This section reports the net spin moments per atom of 8 crystals of space group Pm that contain oxygen. The values were calculated with VASP, using r2SCAN. These calculations start from structures relaxed with a different method, PBE+U. The mean atomic mass listed for each crystal is fixed by its formula rather than computed.

```
crystal     net moment per atom (μB)  mean atomic mass (u)
Mn3FeP4O16                      0.04                  25.0
FeCo3P4O16                      0.04                  25.5
Ba5Ni4NO13                      0.22                  49.7
CoNi3O6                         0.30                  33.1
Na4V7NiO16                      0.39                  27.3
YCr2CdO6                        0.50                  40.1
MnCr3P4O16                      0.54                  24.6
NbMn3P4O16                      0.58                  26.6
```

Mn3FeP4O16 and MnCr3P4O16 have nearly the same mean atomic mass (25.0 u and 24.6 u) but clearly different net spin moments per atom (0.04 μB and 0.54 μB). When the net spin moment per atom is compared with the mean atomic mass across the table, no systematic trend emerges.